The following table gives the calculated mean nearest-neighbour distance and ionisation energy for each of 7 sheets that contain molybdenum. All values were obtained with r2SCAN+rVV10 in the unnamed code.

```
crystal           form  mean nearest-neighbour distance (Å)  ionisation energy (eV)
CoMoTeO6  single layer                               1.8464                    6.49
Mo3Se2S4  single layer                               2.4293                    5.94
MoTe4Br   single layer                               2.7577                    5.31
MoTe2         4 layers                               2.7202                    4.97
WMoO6         2 layers                               1.7672                    9.17
WMoTe4        4 layers                               2.7206                    4.92
WMoS4     single layer                               2.4015                    6.07
```

In most cases, the crystals whose ionisation energy is higher are those whose mean nearest-neighbour distance is smaller. The tendency does not hold in every case. Compare MoTe4Br and MoTe2: the former has the higher ionisation energy (5.31 eV against 4.97 eV), but its mean nearest-neighbour distance is larger (2.7577 Å against 2.7202 Å). The 4 crystals that contain tellurium have a mean ionisation energy of 5.42 eV, the others one of 7.06 eV. The highest ionisation energy in the table belongs to WMoO6 (9.17 eV), the lowest to WMoTe4 (4.92 eV).